### A comparison of defect formation energy, gap between filled and empty levels, maximum shift of a host atom and outward shift of the neighbours across point defects in crystals that contain tin

For this report I calculated the defect formation energy, gap between filled and empty levels, maximum shift of a host atom and outward shift of the neighbours of 8 point defects in crystals that contain tin, using LDA in VASP, and the results are gathered in the table below.

\begin{tabular}{lrrrrrr}
\hline
crystal & crystal structure & defect & defect formation energy (eV) & gap between filled and empty levels (eV) & max. shift of a host atom (Å) & mean outward shift of neighbours (Å) \\
\hline
SnO2 & P4\_2/mnm & O vacancy, +3\% biaxial strain in the (001) plane, cell of 23 atoms & 4.5 & 1.10 & 0.097 & -0.035 \\
Si4SnC5 & Cm & C-on-Si antisite (site 1 of 4), cell of 30 atoms & 3.9 & 0.95 & 0.247 & -0.227 \\
SnBiSbS4 & – & Bi-on-Sb antisite, sheet, cell of 28 atoms & -0.3 & 0.53 & 0.116 & 0.056 \\
ZrSnS4 & Imma & Zr vacancy, cell of 23 atoms & 6.2 & 0.41 & 0.991 & -0.013 \\
Sn3Se5S & P3m1 & S-on-Se antisite (site 2 of 5), cell of 36 atoms & -0.3 & 0.35 & 0.037 & -0.023 \\
RbKSn2O3 & R-3m & K vacancy, cell of 27 atoms & 2.8 & 0.00 & 0.178 & 0.178 \\
Si14GeSn & P-42m & Si vacancy (site 2 of 5), cell of 31 atoms & 2.9 & 0.00 & 0.509 & -0.320 \\
MgZnSn2O6 & R3 & Zn-on-Sn antisite (site 2 of 2), cell of 40 atoms & 4.5 & 0.00 & 0.133 & -0.013 \\
\hline
\end{tabular}

For these crystals, the maximum shift of a host atom and the gap between filled and empty levels seem to vary independently of each other.

All defects considered here are neutral, and the energies refer to exchanging atoms with the pure elements.